Calculations with r2SCAN+rVV10 in the unnamed plane-wave code give the density and volume per atom shown here. The set holds 12 crystals that contain nitrogen. Unlike the other values, the mean atomic mass is not computed. It is read off the formula.

```
crystal    structure  density (g/cm³)  mean atomic mass (u)  volume per atom (Å³)
BN         rock salt              3.9                    12                   5.3
BN       zinc blende              3.5                    12                   5.9
GaAl3N4       P4/mmm              5.0                    26                   8.5
BN               R3m              2.3                    12                   8.8
AlN         P6_3/mmc              3.5                    20                   9.7
Si3N4          P-43m              3.4                    20                   9.8
AlN             Cmcm              3.3                    20                  10.3
AlN      zinc blende              3.3                    20                  10.4
TaN        rock salt             15.3                    97                  10.6
TaN            P-62m             14.3                    97                  11.3
GaN         wurtzite              6.2                    42                  11.3
Ta2N           P-3m1             15.7                   125                  13.3
```

Ta2N has the highest density in the table, at 15.7 g/cm³. BN (R3m) has the lowest density, at 2.3 g/cm³. There is a tendency here. Crystals with a higher mean atomic mass mostly show a higher density too. Not every crystal fits. AlN (Cmcm) has a higher mean atomic mass than BN (rock salt) (20 u against 12 u), but a lower density (3.3 g/cm³ against 3.9 g/cm³). Of the two, AlN (Cmcm) has the heavier atoms. Still, it is the less dense one. Its atoms take up more room: 10.3 Å³ per atom against 5.3 Å³ for BN (rock salt). Density is mean atomic mass over volume per atom, so this explains it. Split the table in two. The 3 crystals that contain tantalum average 15.1 g/cm³ in density, the others 3.8 g/cm³.